Computed values for crystals that contain silicon: transverse speed of sound, bulk modulus, longitudinal speed of sound and formation energy

The transverse speed of sound, bulk modulus, longitudinal speed of sound and formation energy of 9 crystals that contain silicon are shown below. They were computed with SevenNet at the SevenNet-l3i5 level.

| crystal | structure | transverse speed of sound (km/s) | bulk modulus (GPa) | longitudinal speed of sound (km/s) | formation energy (eV/atom) |
|---|---|---|---|---|---|
| Si2GeSn5 | Cm | 1.903 | 48.36 | 3.81 | 0.1005 |
| HfTaSi | Pnma | 2.206 | 150.69 | 4.35 | -0.6732 |
| HfSi3Ge2C2 | Pm | 2.283 | 116.92 | 5.32 | -0.0064 |
| NbIr2MoSi2 | Pmc2_1 | 2.331 | 221.25 | 5.10 | -0.7244 |
| CeYCu4Si2Ge2 | P4mm | 2.614 | 106.88 | 4.98 | -0.5515 |
| Ni3PdSi4 | Pmc2_1 | 2.663 | 162.23 | 5.92 | -0.5017 |
| Si5GeSn2 | Pm | 2.839 | 70.51 | 5.39 | 0.1296 |
| W4Si7Ge | Imm2 | 3.125 | 217.50 | 5.90 | -0.2988 |
| Si4SnC5 | I-4 | 5.404 | 190.18 | 9.17 | -0.0158 |

Most crystals with a higher longitudinal speed of sound also show a higher transverse speed of sound. HfSi3Ge2C2 goes against this tendency when set beside CeYCu4Si2Ge2. Its longitudinal speed of sound is higher (5.32 km/s against 4.98 km/s). Its transverse speed of sound is lower (2.283 km/s against 2.614 km/s).